### Crystals of space group P6/mmm: density, mean nearest-neighbour distance and maximum atomic spin moment

For 11 crystals of space group P6/mmm we give the density, mean nearest-neighbour distance and maximum atomic spin moment. All values were computed with PBEsol using VASP 6.6.1.

| crystal | density (g/cm³) | mean nearest-neighbour distance (Å) | max. spin moment of an atom (μB) |
|---|---|---|---|
| Y3Ni13B2 | 7.869 | 2.302 | 0.191 |
| EuAg5 | 9.422 | 2.849 | 6.592 |
| EuYAl6Ru4 | 6.566 | 2.639 | 6.423 |
| AgRu3Si2 | 8.451 | 2.521 | 0.586 |
| YCo4B | 7.849 | 2.225 | 1.565 |
| Mn3Ge2Pb | 9.071 | 2.503 | 2.019 |
| PrRu3B2 | 10.084 | 2.295 | 1.609 |
| Fe3Ge2Pb | 9.608 | 2.467 | 1.244 |
| ThCo5 | 10.815 | 2.489 | 1.336 |
| LuCo4B | 10.090 | 2.212 | 1.545 |
| GaFe2 | 8.481 | 2.389 | 1.972 |

No consistent trend connects the density with the mean nearest-neighbour distance in the table. Crystals that contain yttrium (3 of them) have an average density of 7.428 g/cm³, and the others one of 9.503 g/cm³. At 10.815 g/cm³, the density of ThCo5 is the highest in the table. That of EuYAl6Ru4, 6.566 g/cm³, is the lowest.